Status of the mean nearest-neighbour distance, electron affinity, surface energy and ionisation energy calculations for films that contain gallium

This report covers 6 films that contain gallium. For each of them I calculated the mean nearest-neighbour distance, electron affinity, surface energy and ionisation energy with PBE in VASP, and the table gives the values.

```json
[
  {"crystal": "Al4GaAsP4(010)", "crystal structure": "Cm", "film": "7.9 Å", "mean nearest-neighbour distance (Å)": 2.3598, "electron affinity (eV)": 4.261, "surface energy (J/m²)": 0.808, "ionisation energy (eV)": 5.6},
  {"crystal": "Al2GaInN4(11-20)", "crystal structure": "P3m1", "film": "8.1 Å", "mean nearest-neighbour distance (Å)": 1.9055, "electron affinity (eV)": 4.176, "surface energy (J/m²)": 1.489, "ionisation energy (eV)": 5.4},
  {"crystal": "Al3GaSb2P2(11-20)", "crystal structure": "R3m", "film": "6.2 Å", "mean nearest-neighbour distance (Å)": 2.4830, "electron affinity (eV)": 4.885, "surface energy (J/m²)": 0.566, "ionisation energy (eV)": 5.1},
  {"crystal": "AlGa2As3(010)", "crystal structure": "Imm2", "film": "18.3 Å", "mean nearest-neighbour distance (Å)": 2.4748, "electron affinity (eV)": 4.116, "surface energy (J/m²)": 0.551, "ionisation energy (eV)": 5.1},
  {"crystal": "GaInSb2(11-20)", "crystal structure": "P3m1", "film": "4.5 Å", "mean nearest-neighbour distance (Å)": 2.6905, "electron affinity (eV)": 3.706, "surface energy (J/m²)": 0.281, "ionisation energy (eV)": 5.0},
  {"crystal": "Al3Ga2Sb5(010)", "crystal structure": "Cm", "film": "6.6 Å", "mean nearest-neighbour distance (Å)": 2.6894, "electron affinity (eV)": 4.695, "surface energy (J/m²)": 0.530, "ionisation energy (eV)": 4.8}
]
```

Broadly, a crystal with a larger mean nearest-neighbour distance has a lower surface energy in these results. The trend does not hold for Al3GaSb2P2(11-20) and AlGa2As3(010). Although the mean nearest-neighbour distance of Al3GaSb2P2(11-20) is larger (2.4830 Å compared with 2.4748 Å), its surface energy of 0.566 J/m² is higher than the 0.551 J/m² of AlGa2As3(010).